Calculated maximum gap near the Fermi level, outward shift of the neighbours and maximum shift of a host atom of 8 point defects in crystals that contain carbon. Method PBEsol, program VASP.

| crystal | crystal structure | defect | max. gap near the Fermi level (eV) | mean outward shift of neighbours (Å) | max. shift of a host atom (Å) |
|---|---|---|---|---|---|
| TiSiC2 | P3m1 | Si vacancy, cell of 35 atoms | 0.5 | -0.7 | 1.764 |
| CsRbB2C14 | Imm2 | B vacancy, cell of 35 atoms | 1.0 | -0.1 | 0.255 |
| Na2PdC2 | P-3m1 | Pd-on-Na antisite, −2% biaxial strain in the (0001) plane, cell of 30 atoms | 0.4 | -0.3 | 0.352 |
| Si5SnC6 | P3m1 | Si vacancy (site 3 of 5), cell of 47 atoms | 0.5 | 0.3 | 0.290 |
| Si4SnC5 | R3m | Si vacancy (site 4 of 4), cell of 39 atoms | 0.6 | 0.3 | 0.325 |
| Al4C3 | R-3m | C vacancy (5-fold site), +1.5% biaxial strain in the (0001) plane, cell of 48 atoms | 1.3 | 0.0 | 0.206 |
| HfSiC2 | P3m1 | C vacancy (site 3 of 6), cell of 35 atoms | 0.7 | 0.0 | 0.313 |
| SiC | zinc blende | C-on-Si antisite, cell of 54 atoms | 1.2 | -0.2 | 0.204 |

Mostly, a crystal with a larger maximum gap near the Fermi level has a smaller maximum shift of a host atom. Against the trend, the Si vacancy in Si4SnC5 has a larger maximum gap near the Fermi level than the Si vacancy in Si5SnC6, 0.6 eV against 0.5 eV, while its maximum shift of a host atom of 0.325 Å is larger than the 0.290 Å of the Si vacancy in Si5SnC6. Of all entries, the Si vacancy in TiSiC2 has the largest maximum shift of a host atom and the C-on-Si antisite in SiC the smallest maximum shift of a host atom, with 1.764 Å and 0.204 Å.